### Calculated values of mean nearest-neighbour distance, elastic constant C12 and shear modulus for crystals of space group P3m1

Using the unnamed code, we computed the mean nearest-neighbour distance, elastic constant C12 and shear modulus of 12 crystals of space group P3m1 at the PBE level. The results are listed in the table.

| crystal | mean nearest-neighbour distance (Å) | C12 (GPa) | shear modulus (GPa) |
|---|---|---|---|
| NaCuCl2 | 2.4284 | 23.42 | 3 |
| LiCuCl2 | 2.3559 | 30.23 | 10 |
| Mg2Cd4TeS5 | 2.5408 | 37.24 | 17 |
| Al3GaIn2As6 | 2.5133 | 39.45 | 33 |
| Mg2Zn4Se5S | 2.4763 | 39.88 | 22 |
| AlGa2AsP2 | 2.4011 | 43.03 | 46 |
| CaTiTeO2 | 2.2195 | 76.42 | 30 |
| ZrSiC2 | 2.0001 | 90.74 | 32 |
| MgSiN2 | 1.7931 | 102.57 | 81 |
| CaTiSO2 | 2.1354 | 102.96 | 43 |
| ZnCuO2 | 1.9739 | 113.97 | 32 |
| ZrNbCN | 2.2476 | 155.19 | 148 |

A higher elastic constant C12 is, for most of the crystals, accompanied by a smaller mean nearest-neighbour distance. For Mg2Zn4Se5S and LiCuCl2 the trend is reversed: Mg2Zn4Se5S has the higher elastic constant C12 of the two (39.88 GPa against 30.23 GPa), while its mean nearest-neighbour distance is larger (2.4763 Å against 2.3559 Å). With a mean nearest-neighbour distance of 2.5408 Å, Mg2Cd4TeS5 stands at the upper end of the range, while MgSiN2, at 1.7931 Å, marks the lower end.